The table lists the density of states near the Fermi level and substitution energy of 9 gold-doped crystals, calculated with PBEsol in GPAW.

| crystal | crystal structure | defect | DOS within 0.4 eV of the Fermi level (states/eV per atom) | substitution energy (eV) |
|---|---|---|---|---|
| Co2NiRuSi8 | P4/mmm | Au-doped, cell of 24 atoms | 0.294 | 1.77 |
| LiAl | I4_1/amd | Au-doped, −0.75% biaxial strain in the (001) plane, cell of 32 atoms | 0.184 | −0.44 |
| In2Ni | I4/mcm | Au-doped, cell of 24 atoms | 0.482 | 0.09 |
| In | I4/mmm | Au-doped, cell of 32 atoms | 0.432 | −0.09 |
| Li | R-3m | Au-doped, cell of 48 atoms | 0.461 | −1.36 |
| CoSi2 | R-3m | Au-doped, −1% biaxial strain in the (111) plane, cell of 24 atoms | 0.284 | 2.27 |
| Ca2Mg3In | R-3m | Au-doped, cell of 24 atoms | 0.596 | −1.16 |
| PdPtSi | C2/m | Au-doped, cell of 24 atoms | 0.324 | 1.22 |
| Mg3CuO4 | Pm-3m | Au-doped, cell of 32 atoms | 0.145 | 2.43 |

Sorted by substitution energy, the crystals fall roughly into the reverse order by density of states near the Fermi level. A higher substitution energy usually comes with a lower density of states near the Fermi level. Au-doped PdPtSi and Au-doped LiAl run against this tendency. Although the substitution energy of Au-doped PdPtSi is higher, 1.22 eV as against −0.44 eV, its density of states near the Fermi level (0.324 states/eV per atom) is higher than that of Au-doped LiAl (0.184 states/eV per atom). The density of states near the Fermi level is highest for Au-doped Ca2Mg3In (0.596 states/eV per atom) and lowest for Au-doped Mg3CuO4 (0.145 states/eV per atom).

Energies of the defects refer to the neutral state and to exchange of atoms with the pure elements.